The table below gives calculated change in volume per atom, substitution energy and distance to the site's neighbours for 11 point defects in crystals that contain fluorine, obtained with SevenNet-l3i5 as implemented in SevenNet 0.13.0.

| crystal | crystal structure | defect | change in volume (%) | substitution energy (eV) | mean distance to neighbours (Å) |
|---|---|---|---|---|---|
| CaSnF6 | R-3 | Ga-doped, cell of 32 atoms | -2.5 | 1.9 | 1.93 |
| AlTlF4 | I4/mcm | Ge-doped, cell of 24 atoms | 4.6 | 5.9 | 1.94 |
| AlF3 | Cmcm | Sn-doped, cell of 24 atoms | 6.4 | 6.0 | 2.13 |
| MgF2 | rutile | S-doped, cell of 24 atoms | 6.4 | 6.9 | 2.37 |
| PbClF | Pmmn | O-doped, −2% biaxial strain in the (100) plane, cell of 24 atoms | 0.0 | 2.9 | 2.38 |
| CaF2 | fluorite | O-doped, cell of 24 atoms | 1.2 | 4.4 | 2.43 |
| Sc2H3F3 | R32 | Cl-doped, cell of 32 atoms | -1.5 | 2.6 | 2.48 |
| BaSrI2F2 | P2_1/m | O-doped, cell of 24 atoms | 3.2 | 3.1 | 2.60 |
| SrF2 | fluorite | Na-doped, cell of 24 atoms | 2.7 | 6.8 | 2.65 |
| Ca3PbF8 | Cmmm | S-doped, cell of 24 atoms | 5.4 | 5.8 | 2.88 |
| RbF | rock salt | Cs-doped, cell of 32 atoms | 1.3 | 0.1 | 2.96 |

Crystals with a larger change in volume per atom generally also have a higher substitution energy, although the pattern is not without exceptions. S-doped Ca3PbF8 and Na-doped SrF2 go against this tendency. The change in volume per atom of S-doped Ca3PbF8 is larger (5.4 % compared with 2.7 %), but its substitution energy, at 5.8 eV, is lower than the 6.8 eV of Na-doped SrF2.